Below are the calculated gap between filled and empty levels and maximum shift of a host atom of 13 point defects in crystals that contain selenium. All values were obtained with PBEsol in VASP.

```
crystal     crystal structure                                                                       defect  gap between filled and empty levels (eV)  max. shift of a host atom (Å)
SnPbSe2                P4/mmm                  Pb-on-Se antisite (next to 4 Pb and 2 Sn), cell of 32 atoms                                     0.000                           0.08
VAlSe4                    I-4  V-on-Al antisite, +1.2% biaxial strain in the (001) plane, cell of 30 atoms                                     0.000                           0.14
CdCu2GeSe4              I-42m                                          Cu-on-Ge antisite, cell of 32 atoms                                     0.000                           0.14
Fe2Se3O9               P6_3/m                                          Fe-on-Se antisite, cell of 28 atoms                                     0.149                           0.14
Bi2SeO2                I4/mmm                                                 Bi vacancy, cell of 24 atoms                                     0.000                           0.15
Zn4HgSe2S3                R3m                            Hg-on-Zn antisite (site 4 of 4), cell of 30 atoms                                     0.149                           0.18
ZnHgTeSe                 P3m1                                            Hg interstitial, cell of 37 atoms                                     0.000                           0.19
Pb5Te2Se3                R-3m                                            Cu interstitial, cell of 31 atoms                                     0.000                           0.23
Se                     P3_121    Li interstitial, −1% biaxial strain in the (0001) plane, cell of 28 atoms                                     0.000                           0.24
ZrSe2                  Pca2_1                                   Se vacancy (3-fold site), cell of 23 atoms                                     0.000                           0.34
Cd2TeSe                  P3m1                         Cd vacancy (next to 3 Se and 1 Te), cell of 35 atoms                                     0.000                           0.37
La4Se3O4                 Amm2                                   La vacancy (site 2 of 3), cell of 32 atoms                                     0.000                           0.43
Cd4TeSeS2                Amm2                                          Cd-on-Te antisite, cell of 32 atoms                                     0.119                           0.75
```

Within this set, the gap between filled and empty levels does not follow the maximum shift of a host atom in any clear way. The largest maximum shift of a host atom in the table belongs to the Cd-on-Te antisite in Cd4TeSeS2, at 0.75 Å. The smallest maximum shift of a host atom belongs to the Pb-on-Se antisite in SnPbSe2, at 0.08 Å.